Below are the mean nearest-neighbour distance and minimum direct gap of 15 crystals of three elements. The calculations used r2SCAN as implemented in GPAW 26.7.0. The column for mean atomic mass comes from the formula, not from the calculations.

| crystal | structure | mean nearest-neighbour distance (Å) | minimum direct gap (eV) | mean atomic mass (u) |
|---|---|---|---|---|
| GaAlN2 | R3m | 1.907 | 3.2 | 31 |
| MgZnO2 | P3m1 | 1.971 | 2.3 | 30 |
| GaTlTe2 | I4/mcm | 2.846 | 0.8 | 132 |
| SiGe2C3 | P3m1 | 1.817 | 2.5 | 35 |
| CoSbS | P2_13 | 2.395 | 1.0 | 71 |
| GaAuS2 | I-42d | 2.359 | 0.3 | 83 |
| Cs2TeI6 | Fm-3m | 3.235 | 1.9 | 128 |
| Li3SbS4 | P-43m | 2.417 | 3.2 | 34 |
| LaYO3 | P3m1 | 2.325 | 4.9 | 55 |
| TiSnSe4 | I-4 | 2.425 | 1.2 | 80 |
| AlIn5N6 | P-4m2 | 2.101 | 0.3 | 57 |
| Ga5InAs6 | P3m1 | 2.467 | 0.5 | 76 |
| LaTlS2 | R-3m | 3.002 | 2.9 | 102 |
| MgCdS2 | P4/mmm | 2.673 | 2.0 | 50 |
| Cd2TeSe | Cm | 2.705 | 0.9 | 108 |

There is a tendency for the mean nearest-neighbour distance to be larger when the mean atomic mass is higher. GaAuS2 and MgCdS2 go against this tendency. GaAuS2 has the higher mean atomic mass (83 u against 50 u), yet its mean nearest-neighbour distance is smaller: 2.359 Å against 2.673 Å. Cs2TeI6 has the largest mean nearest-neighbour distance in the table, 3.235 Å, and SiGe2C3 has the smallest mean nearest-neighbour distance, 1.817 Å.